Data set: density, elastic constant C11, minimum optical phonon frequency and maximum zone-centre phonon frequency without LO shift of crystals of space group I-4m2

Each row holds one of 20 crystals of space group I-4m2, with its density, elastic constant C11, minimum optical phonon frequency and maximum zone-centre phonon frequency without LO shift as calculated by PET-OMAD-S in UPET.

```
crystal     density (g/cm³)  C11 (GPa)  min. optical phonon at Γ (cm⁻¹)  max. phonon at Γ, no LO shift (cm⁻¹)
In5BiSb4               5.99      75.40                             30.7                                177.02
Cd5TeSe4               5.70      73.44                             29.4                                189.77
Hg3Te2S                7.85      70.04                             10.2                                205.16
Zn2CdSe3               5.50      92.79                             48.3                                214.67
MgHg2Te3               6.55      53.07                             10.9                                248.61
Hg5Se2S3               7.82      78.75                             11.9                                254.80
Zn3Te2S                5.38     102.83                             50.4                                264.75
Zn2HgSe2S              6.23      99.85                             29.2                                277.60
Zn2CdS3                4.49     112.94                             61.4                                314.00
AlIn4As5               5.28      96.04                             42.5                                336.87
MgHg2SeS2              6.20      81.99                             20.7                                339.67
AlIn2As2P              4.76     108.37                             57.6                                348.46
AlGa2As3               4.75     121.14                             69.8                                363.70
Ge2Pb3C                8.05      73.82                             26.1                                388.10
Ge2SnPb2C              7.39      82.58                             33.3                                401.90
Ge3Pb5C2               8.24      80.33                             17.2                                425.11
Si9Ge                  2.67     158.56                             87.9                                499.46
Zn2CdO3                6.15     181.78                             73.4                                504.02
AlGa2In2N5             6.09     287.09                             84.2                                696.73
ZrTa3Si4C8             7.04     329.99                             89.8                                769.87
```

The table's highest elastic constant C11 belongs to ZrTa3Si4C8 (329.99 GPa), its lowest to MgHg2Te3 (53.07 GPa). In most cases, a crystal whose elastic constant C11 is higher also has a higher minimum optical phonon frequency.

The tendency does not hold for Ge3Pb5C2 and Cd5TeSe4. Although Ge3Pb5C2 has a higher elastic constant C11 (80.33 GPa, against 73.44 GPa for Cd5TeSe4), its minimum optical phonon frequency of 17.2 cm⁻¹ is lower than the 29.4 cm⁻¹ of Cd5TeSe4. The elastic constant C11 declines at each step of the series Zn2CdO3 181.78 GPa, Zn2CdS3 112.94 GPa, Zn2CdSe3 92.79 GPa, in which one element descends its group.